## Table of transverse speed of sound, elastic constant C12 and shear modulus for crystals that contain nitrogen

Using SevenNet-0 as implemented in SevenNet, the transverse speed of sound, elastic constant C12 and shear modulus of 7 crystals that contain nitrogen were calculated. The results are shown below. The mean atomic mass is included for comparison. It follows from the formula and was not calculated.

| crystal | structure | transverse speed of sound (km/s) | mean atomic mass (u) | C12 (GPa) | shear modulus (GPa) |
|---|---|---|---|---|---|
| Zr2HfN3 | I4/mmm | 3.283 | 67.16 | 242.92 | 99.4 |
| Zr2HfN3 | P-3m1 | 3.255 | 67.16 | 195.92 | 97.7 |
| TaNb5N6 | P-6m2 | 3.075 | 60.79 | 267.25 | 87.5 |
| YGaN2 | R-3m | 2.242 | 46.66 | 162.12 | 31.8 |
| Si2PbN4 | I-42d | 3.016 | 45.63 | 109.67 | 56.5 |
| TiMoN2 | R-3m | 3.525 | 42.96 | 343.07 | 92.3 |
| ZrVCN | R3m | 3.056 | 42.05 | 212.11 | 60.6 |

As a rule, though with some exceptions, the crystals with the higher transverse speeds of sound also have the higher elastic constants C12. Zr2HfN3 (I4/mmm) goes against this trend. Its transverse speed of sound is higher than that of TaNb5N6, 3.283 km/s against 3.075 km/s. Yet its elastic constant C12 is lower, 242.92 GPa against 267.25 GPa.